Each row gives the calculated Poisson's ratio and bulk modulus for one of 15 crystals that contain magnesium. The calculations used PET-MAD-S 1.6, run in UPET 0.3.1.

| crystal | Poisson's ratio | bulk modulus (GPa) |
|---|---|---|
| Mg2ZnCd2HgTe6 (C2) | 0.3325 | 38.7 |
| LiMgAlF6 (P312) | 0.2346 | 92.0 |
| Mg4SnN4 (P-43m) | 0.1930 | 116.3 |
| MgZnHF3 (Cmcm) | 0.2895 | 89.1 |
| Mg2AlIn (P2/m) | 0.2868 | 50.5 |
| MgZnHgTe3 (P3m1) | 0.3260 | 40.0 |
| MgSc3Ag4 (Im-3m) | 0.3227 | 73.5 |
| Mg2AsN3 (Cmc2_1) | 0.2591 | 134.9 |
| MgHgTeSe (R3m) | 0.3441 | 41.7 |
| Mg4TeSeS2 (Pm) | 0.3435 | 48.5 |
| CaMgS2 (P4/mmm) | 0.2211 | 67.5 |
| MgGeSbAs (I2_12_12_1) | 0.2948 | 48.3 |
| MgCdSe2 (P-6m2) | 0.3696 | 52.5 |
| Mg2GeSnAs2P2 (C2) | 0.2966 | 57.8 |
| MgSnPbSe3 (P3m1) | 0.2844 | 53.4 |

At the two ends of the range in Poisson's ratio stand MgCdSe2, with 0.3696, and Mg4SnN4, with 0.1930. A higher bulk modulus generally goes with a lower Poisson's ratio. The trend does not hold for MgSc3Ag4 against Mg2AlIn. Although MgSc3Ag4 has a higher bulk modulus, 73.5 GPa compared with 50.5 GPa, its Poisson's ratio of 0.3227 is higher than the 0.2868 of Mg2AlIn.